**Mean nearest-neighbour distance and density in crystals of three elements**

This table covers 8 crystals of three elements. Its columns give the mean nearest-neighbour distance and density. The numbers come from PBE calculations run in VASP. The column with the mean atomic mass needs no calculation. You can get it from the formula alone.

```
crystal     structure  mean nearest-neighbour distance (Å)  density (g/cm³)  mean atomic mass (u)
Si2Ge3C3          R3m                               2.0337             4.59                    39
Ni2Mo3Si10     I4/mmm                               2.4133             5.18                    46
V2InB2           Cmmm                               2.1103             6.77                    48
WMoSi4           Pmmn                               2.6038             7.98                    65
Nb3AsP2          Imm2                               2.5598             6.95                    69
ScTi6Sn6       P6/mmm                               2.8820             6.42                    80
Fe9PdPt2       P4/mmm                               2.6328            10.65                    83
CdPtPb         P4/nmm                               2.8698            11.67                   172
```

Let us start with the density. CdPtPb has the highest density in the table, at 11.67 g/cm³. Si2Ge3C3 has the lowest, at 4.59 g/cm³. There is a tendency in the table. Crystals with a higher density generally show a higher mean atomic mass. It holds for most crystals, but not necessarily for all. The trend has exceptions, and WMoSi4 and ScTi6Sn6 are one example. WMoSi4 has a higher density than ScTi6Sn6 (7.98 g/cm³ versus 6.42 g/cm³). Still, the mean atomic mass of WMoSi4 is lower (65 u versus 80 u). The volume per atom of ScTi6Sn6 is 20.76 Å³. For WMoSi4, it is 13.60 Å³. This difference makes ScTi6Sn6 the less dense crystal. It does so even though the atoms of ScTi6Sn6 are heavier. Density is simply mean atomic mass divided by volume per atom.